Table of mean nearest-neighbour distance, density and net spin moment per atom for crystals that contain chromium

The following 9 crystals that contain chromium are shown with mean nearest-neighbour distance, density and net spin moment per atom. The calculations used rSCAN and were run in VASP 6.6.1. The mean atomic mass is not a calculated result. It follows from the formula.

| crystal | mean nearest-neighbour distance (Å) | mean atomic mass (u) | density (g/cm³) | net moment per atom (μB) |
|---|---|---|---|---|
| CrAgO2 (R-3m) | 2.018 | 48 | 6.7 | 0.75 |
| NbCrC2 (R-3m) | 2.152 | 42 | 6.8 | 0.55 |
| CrMoC2 (R-3m) | 2.116 | 43 | 7.4 | 0.50 |
| CrAuO2 (R-3m) | 2.017 | 70 | 9.7 | 0.75 |
| TaCrC2 (P4/mmm) | 2.165 | 64 | 10.3 | 0.62 |
| TaCrC2 (R-3m) | 2.154 | 64 | 10.5 | 0.58 |
| CrFeNiPt (Pmm2) | 2.503 | 90 | 11.7 | 0.01 |
| CrFePdPt (Pmm2) | 2.683 | 102 | 12.0 | 0.00 |
| CrFeAuPt (Pmm2) | 2.669 | 125 | 13.9 | 0.00 |

A larger mean nearest-neighbour distance goes with a higher density in most cases here. Not every pair fits. For NbCrC2 the mean nearest-neighbour distance is 2.152 Å, for CrAuO2 it is 2.017 Å, so NbCrC2 has the larger mean nearest-neighbour distance. Its density, 6.8 g/cm³, is still lower than that of CrAuO2, 9.7 g/cm³.